## Results for crystals of four elements: calculated maximum atomic spin moment, volume per atom and band gap on the k-point mesh

Calculations with PBE+U in VASP provided the maximum atomic spin moment, volume per atom and band gap on the k-point mesh of 9 crystals of four elements, which are presented in the following table. Zero stands for any gap under 0.1 eV.

```
crystal      structure  max. spin moment of an atom (μB)  volume per atom (Å³)  gap on the k-point mesh (eV)
K4Na2Co2O5    P4_2/mnm                              2.53                  19.3                          1.29
CsCdNiF6          Imma                              2.31                  17.4                          1.96
V3TlO2F6        P2_1/c                              1.95                  13.5                          1.85
SrNiGe2O6         C2/c                              1.81                  12.9                          2.90
LiTi2VF11         C2/m                              2.56                  12.7                          0.42
Sr6Cr5PtO18       P3m1                              2.83                  12.4                          0.00
Na2Ti8CrO19       C2/m                              2.40                  11.9                          0.00
Mg3FeRh8O16         Cm                              3.70                  11.5                          1.10
Li3MnNi2O6        C2/m                              3.15                   8.9                          0.00
```

Among the crystals in the table, K4Na2Co2O5 has the largest volume per atom, at 19.3 Å³, and Li3MnNi2O6 has the smallest volume per atom, at 8.9 Å³. A positive relation between volume per atom and band gap on the k-point mesh is apparent. Crystals whose volume per atom is larger generally have a larger band gap on the k-point mesh, though not in every case. One departure from the trend concerns K4Na2Co2O5 and SrNiGe2O6. With 19.3 Å³ against 12.9 Å³, K4Na2Co2O5 has the larger volume per atom, but its band gap on the k-point mesh (1.29 eV) is smaller than that of SrNiGe2O6 (2.90 eV). Although SrNiGe2O6 and LiTi2VF11 are close in volume per atom, at 12.9 Å³ and 12.7 Å³, their band gap on the k-point mesh differs markedly, being 2.90 eV and 0.42 eV respectively.